The table below lists the net spin moment per atom and density of states near the Fermi level of 10 films with (110) faces. I calculated all values with LDA in SIESTA. All structures come from an earlier relaxation with PBEsol.

| crystal | crystal structure | film | net moment per atom (μB) | DOS within 0.2 eV of the Fermi level (states/eV per atom) |
|---|---|---|---|---|
| TiMnGa2(110) | Pmmm | 8.8 Å | 0.53 | 0.90 |
| FeNi2Pt(110) | Pmmm | 6.3 Å | 1.18 | 1.06 |
| CoMoSi(110) | half-Heusler | 9.7 Å | 0.00 | 0.74 |
| Fe2Ni(110) | Cmme | 3.5 Å | 2.04 | 1.13 |
| MnFeNiPd(110) | Pmm2 | 4.3 Å | 2.00 | 0.94 |
| FeNiB(110) | Fmmm | 7.1 Å | 0.69 | 0.86 |
| FeCoB(110) | Fmmm | 3.5 Å | 1.06 | 0.91 |
| TiTaCoRu(110) | P4mm | 8.6 Å | 0.08 | 0.94 |
| MnFeNi2(110) | Pmmm | 6.0 Å | 1.72 | 1.32 |
| MnAlCo2(110) | – | 10 Å, Al at the surface | 0.99 | 1.01 |

The density of states near the Fermi level ranges from 0.74 states/eV per atom for CoMoSi(110) to 1.32 states/eV per atom for MnFeNi2(110). Crystals with a higher density of states near the Fermi level mostly have a larger net spin moment per atom as well. Compare FeNi2Pt(110) with MnFeNiPd(110). Although FeNi2Pt(110) has the higher density of states near the Fermi level, 1.06 states/eV per atom against 0.94 states/eV per atom, its net spin moment per atom of 1.18 μB is smaller than that of MnFeNiPd(110), 2.00 μB. Averaged over the 5 crystals that contain nickel, the density of states near the Fermi level is 1.06 states/eV per atom, compared with 0.90 states/eV per atom for the remaining crystals.